Results for crystals that contain aluminium: elastic constant C13, elastic constant C11, shear modulus and elastic constant C33

For 10 crystals that contain aluminium, the elastic constant C13, elastic constant C11, shear modulus and elastic constant C33 were calculated with PET-OMAD-S using UPET 0.3.1, and the results are gathered in the following table.

\begin{tabular}{lrrrrr}
\hline
crystal & structure & C13 (GPa) & C11 (GPa) & shear modulus (GPa) & C33 (GPa) \\
\hline
Ta3Al2W3 & R32 & 154.45 & 323 & 92.1 & 305.11 \\
Zr2AlRh4Pb & R-3m & 115.55 & 248 & 27.5 & 180.50 \\
ZrNb3Al2C2 & P3m1 & 95.50 & 266 & 100.8 & 271.41 \\
AlGaIn4N6 & P3m1 & 95.14 & 224 & 59.4 & 267.39 \\
YAlN2 & R3m & 91.40 & 198 & 40.9 & 287.43 \\
Al2CuAg & P-6m2 & 80.08 & 145 & 32.7 & 172.58 \\
Al10WMo & P312 & 75.54 & 246 & 96.4 & 281.72 \\
Al3AsP2 & I-4m2 & 59.86 & 140 & 40.1 & 112.48 \\
Al2InSbAs2 & P3m1 & 31.92 & 87 & 25.4 & 114.06 \\
Al3GaSb2As2 & R3m & 31.11 & 100 & 30.4 & 110.26 \\
\hline
\end{tabular}

Within this set, ZrNb3Al2C2 has the highest shear modulus, at 100.8 GPa, whereas Al2InSbAs2 has the lowest shear modulus, at 25.4 GPa. Looking across the table, the elastic constant C33 is mostly higher where the shear modulus is higher, even if this does not hold for every pair of crystals. An exception can be seen in Al3AsP2 compared with Zr2AlRh4Pb, since Al3AsP2 has a higher shear modulus (40.1 GPa as opposed to 27.5 GPa) but a lower elastic constant C33 (112.48 GPa as opposed to 180.50 GPa).